Table of density and elastic constant C13 for crystals that contain antimony

We ran SevenNet-l3i5+D3(BJ) calculations in SevenNet for 13 crystals that contain antimony, and the table gives their density and elastic constant C13.

| crystal | structure | density (g/cm³) | C13 (GPa) |
|---|---|---|---|
| Mg2SbI | R3m | 3.711 | 16.4 |
| BiSbTeSe2 | R-3m | 7.071 | 23.4 |
| BiSbTeSe2 | R3m | 7.117 | 24.5 |
| Ga2InSb3 | P6_3mc | 5.614 | 26.2 |
| BiSbTe2Se | R3m | 7.209 | 26.9 |
| NaSbSe2 | R-3m | 5.047 | 28.2 |
| BiSbSe3 | R3m | 6.980 | 28.5 |
| BiSbTe3 | R3m | 7.300 | 29.7 |
| BiSbS3 | R3m | 5.908 | 30.1 |
| Li2SbOF5 | P3_1 | 4.156 | 33.8 |
| SnSb2Te2Se2 | R3m | 6.417 | 34.8 |
| Al4SbAs3 | P3m1 | 3.878 | 42.0 |
| Li2MgSb2O7 | I4/mmm | 4.749 | 58.0 |

The density ranges from 3.711 g/cm³ for Mg2SbI up to 7.300 g/cm³ for BiSbTe3. For these crystals, the density and the elastic constant C13 show no evident connection. The 6 crystals that contain bismuth have a mean density of 6.931 g/cm³. The others average 4.796 g/cm³.